My calculations with PET-OMat-S in UPET 0.3.1 gave the shear modulus, volume per atom and Poisson's ratio of the 8 crystals of space group R3m shown in the table. Not all of these crystals are necessarily possible to make, and calculations like mine cannot show which are. Some exist only on paper.

| crystal | shear modulus (GPa) | volume per atom (Å³) | Poisson's ratio |
|---|---|---|---|
| Sc3AlInN5 | 114.1 | 11.2 | 0.255 |
| Zr3HfC3N | 162.1 | 12.7 | 0.209 |
| MnCo2Pd2 | 54.1 | 13.4 | 0.334 |
| TaAlSiC | 83.0 | 13.4 | 0.280 |
| TaNbSiC | 38.8 | 14.3 | 0.402 |
| CaHfPN | 67.2 | 16.7 | 0.251 |
| AlInSbN | 22.6 | 22.2 | 0.339 |
| Zn4CdSe3S2 | 25.6 | 23.4 | 0.304 |

- At the top of the range for Poisson's ratio is TaNbSiC with 0.402, and at the bottom is Zr3HfC3N with 0.209.
- The Poisson's ratio and the shear modulus mostly move in opposite directions: when the Poisson's ratio is higher, the shear modulus is usually lower.
- An example that breaks the pattern is Sc3AlInN5 compared with CaHfPN. Its Poisson's ratio (0.255) is higher than that of CaHfPN (0.251), and still its shear modulus (114.1 GPa) is higher than the 67.2 GPa of CaHfPN.